**Crystals that contain vanadium: formation energy, volume per atom and maximum atomic spin moment**

For 12 crystals that contain vanadium we have calculated the formation energy, volume per atom and maximum atomic spin moment with PBE+U, and the runs were done in VASP 6.6.1. The results are tabulated below.

\begin{tabular}{lrrr}
\hline
crystal & formation energy (eV/atom) & volume per atom (Å³) & max. spin moment of an atom (μB) \\
\hline
Ba2VNi2F12 (P-1) & -3.23 & 14.01 & 1.83 \\
VMnGeO4 (I2\_12\_12\_1) & -2.13 & 11.63 & 4.61 \\
K2VO3F (Pnma) & -2.56 & 19.11 & 0.00 \\
Eu2GdVC7 (Cmcm) & 0.17 & 14.07 & 6.89 \\
Na2VWO6 (Pnn2) & -2.30 & 12.35 & 1.02 \\
RbCaV3O9 (P-6c2) & -2.60 & 18.99 & 0.00 \\
BaSr3VO6 (R-3c) & -2.91 & 15.71 & 0.98 \\
MgVAg2F7 (Imma) & -2.68 & 13.93 & 1.90 \\
LiVOF2 (C2/c) & -2.98 & 11.42 & 1.90 \\
Rb2V2NiO7 (P2\_12\_12) & -2.23 & 18.66 & 1.79 \\
Ba6V2ZnO12 (C2/m) & -2.83 & 15.66 & 0.00 \\
Ba3V2Ge4O14 (C2) & -2.62 & 14.88 & 1.87 \\
\hline
\end{tabular}

No obvious pattern links the formation energy of these crystals to their maximum atomic spin moment. The formation energy is highest for Eu2GdVC7 (0.17 eV/atom) and lowest for Ba2VNi2F12 (-3.23 eV/atom).